## Crystals that contain lutetium: Young's modulus and Fermi velocity

In this exercise we examine 14 crystals that contain lutetium. The table reports their Young's modulus and Fermi velocity, each calculated with PBEsol as implemented in VASP.

| crystal | structure | Young's modulus (GPa) | mean Fermi velocity (×10⁵ m/s) |
|---|---|---|---|
| LuVHg | I4mm | 89 | 2.065 |
| LuCd | CsCl type | 83 | 4.650 |
| LuZn | CsCl type | 106 | 4.046 |
| LuGa3 | Cu3Au type | 113 | 7.902 |
| LuTl3 | Cu3Au type | 46 | 7.600 |
| LuInPd2 | Heusler | 109 | 7.384 |
| LuZrHf2 | Pmm2 | 138 | 2.864 |
| LuMnRh2 | Heusler | 156 | 3.068 |
| LiLuCu2 | Heusler | 9 | 5.437 |
| LuMg3 | Cu3Au type | 43 | 5.299 |
| Lu2MgIn | Heusler | 75 | 3.636 |
| LuCdSn | half-Heusler | 25 | 6.258 |
| LuPd | CsCl type | 111 | 8.028 |
| LuPd2Pb | Heusler | 77 | 6.253 |

The Fermi velocity is highest for LuPd, which reaches 8.028 ×10⁵ m/s, and lowest for LuVHg, which has 2.065 ×10⁵ m/s. No clear tendency links the Young's modulus with the Fermi velocity in this set of crystals. If we separate the 3 crystals that contain palladium from the rest, we find a mean Fermi velocity of 7.222 ×10⁵ m/s for them and of 4.802 ×10⁵ m/s for the others.